Table of Fermi velocity, net spin moment per atom and density of states near the Fermi level for crystals that contain manganese

The table below lists the Fermi velocity, net spin moment per atom and density of states near the Fermi level of 9 crystals that contain manganese, all calculated with PBE in VASP.

| crystal | structure | mean Fermi velocity (×10⁵ m/s) | net moment per atom (μB) | DOS within 0.2 eV of the Fermi level (states/eV per atom) |
|---|---|---|---|---|
| Li2MnSn | Heusler | 5.043 | 1.08 | 0.509 |
| MnB2 | P6/mmm | 4.777 | 0.60 | 0.322 |
| MnCoPt | P3m1 | 2.716 | 1.79 | 1.215 |
| MnRu2Si | Heusler | 2.935 | 0.75 | 0.594 |
| MnCoSb | half-Heusler | 3.293 | 1.00 | 0.590 |
| MnNi2 | I4/mmm | 2.933 | 1.50 | 0.993 |
| MnCuSe2 | R-3m | 6.781 | 1.00 | 0.269 |
| MnFe2Co | Imm2 | 2.635 | 2.05 | 1.002 |
| MnCdTe2 | P-3m1 | 3.630 | 1.22 | 0.307 |

A larger net spin moment per atom usually goes together with a lower Fermi velocity in this table. Not every pair follows this rule. With 1.08 μB against 0.75 μB, Li2MnSn has a larger net spin moment per atom than MnRu2Si, but its Fermi velocity is higher: 5.043 ×10⁵ m/s compared with 2.935 ×10⁵ m/s.

Of the crystals listed, 3 contain cobalt. Their mean net spin moment per atom is 1.61 μB, while the mean for all others is 1.02 μB. Of all the entries, MnB2 shows the smallest net spin moment per atom and MnFe2Co the largest, with values of 0.60 μB and 2.05 μB respectively.